Listed below are the gap between filled and empty levels and maximum atomic spin moment of 6 point defects in crystals that contain arsenic. None of the values is taken from experiment: each was calculated with MS2, with VASP 6.6.1 used for the runs. The calculations were performed on structures previously relaxed with r2SCAN.

| crystal | crystal structure | defect | gap between filled and empty levels (eV) | max. spin moment of an atom (μB) |
|---|---|---|---|---|
| Al3As2P | I-4m2 | Al-on-As antisite, cell of 30 atoms | 0.32 | 0.163 |
| Al4SbAs2P | I-4 | As vacancy (site 2 of 2), cell of 31 atoms | 0.32 | 0.037 |
| NaBeAs | P6_3/mmc | Fe-doped, cell of 24 atoms | 0.28 | 3.163 |
| Al2AsP | R3m | Ge-doped, cell of 28 atoms | 0.05 | 0.133 |
| Al4BAs5 | R3m | As vacancy (site 3 of 5), cell of 29 atoms | 0.02 | 0.049 |
| GaAlAs2 | Cm | Ga vacancy (site 2 of 3), cell of 35 atoms | 0.00 | 0.186 |

For the 3 crystals that contain phosphorus, the gap between filled and empty levels averages 0.23 eV. The remaining crystals average 0.10 eV. The gap between filled and empty levels and the maximum atomic spin moment appear to vary independently of each other in this set.